Density of states near the Fermi level and mean nearest-neighbour distance calculated for films that contain phosphorus

The table below lists the density of states near the Fermi level and mean nearest-neighbour distance of 10 films that contain phosphorus, all calculated with PBEsol in GPAW.

| crystal | crystal structure | film | DOS within 0.2 eV of the Fermi level (states/eV per atom) | mean nearest-neighbour distance (Å) |
|---|---|---|---|---|
| WP2(010) | Cmc2_1 | 16.7 Å | 0.324 | 2.27 |
| In2AsP(11-20) | R-3m | 5.9 Å | 0.773 | 2.70 |
| Ta2AsP(100) | Imm2 | 8.4 Å | 0.557 | 2.49 |
| WP(110) | I4_1md | 4.5 Å | 0.621 | 2.42 |
| Mo3PC2(10-10) | – | 8 Å, P at the surface | 0.661 | 2.17 |
| TaVP2(100) | Imm2 | 9.6 Å | 0.674 | 2.37 |
| Co2AsP(010) | Pmn2_1 | 10.4 Å | 0.696 | 2.24 |
| RuP(100) | – | 8 Å, P at the surface | 0.802 | 2.31 |
| TaNbAsP(100) | Imm2 | 6.7 Å | 0.517 | 2.47 |
| SnP(100) | – | 12 Å, Sn at the surface | 0.325 | 2.59 |

One looks in vain here for a clear link between the mean nearest-neighbour distance and the density of states near the Fermi level. The highest density of states near the Fermi level in the table belongs to RuP(100) (0.802 states/eV per atom), the lowest to WP2(010) (0.324 states/eV per atom).